**Calculated formation energy and volume per atom of crystals that contain iodine**

The formation energy and volume per atom listed here for 8 crystals that contain iodine are calculated values. We obtained them with PBE+D3(BJ) in GPAW 26.7.0. The mean atomic mass in the table is not a result of the calculations. It follows directly from the formula.

| crystal | formation energy (eV/atom) | mean atomic mass (u) | volume per atom (Å³) |
|---|---|---|---|
| Fe2AsI (P4mm) | 0.024 | 78 | 19.46 |
| Be2BiI (P3m1) | 0.254 | 88 | 25.24 |
| MgI2 (P4/mmm) | -0.857 | 93 | 47.44 |
| Cu2SbI (P3m1) | 0.038 | 94 | 25.65 |
| PI3 (R-3) | -0.390 | 103 | 35.56 |
| Sc2Bi2As3I3 (C2/m) | -0.786 | 111 | 29.01 |
| GaInBiI (P6_3mc) | -0.128 | 130 | 35.92 |
| Hg2PI (P3m1) | -0.115 | 140 | 31.98 |

As a rule, the formation energy is lower where the volume per atom is larger. This is a tendency, not a strict law. GaInBiI and Sc2Bi2As3I3 go against this tendency. GaInBiI has the larger volume per atom of the two (35.92 Å³ against 29.01 Å³), yet its formation energy (-0.128 eV/atom) is higher than that of Sc2Bi2As3I3 (-0.786 eV/atom).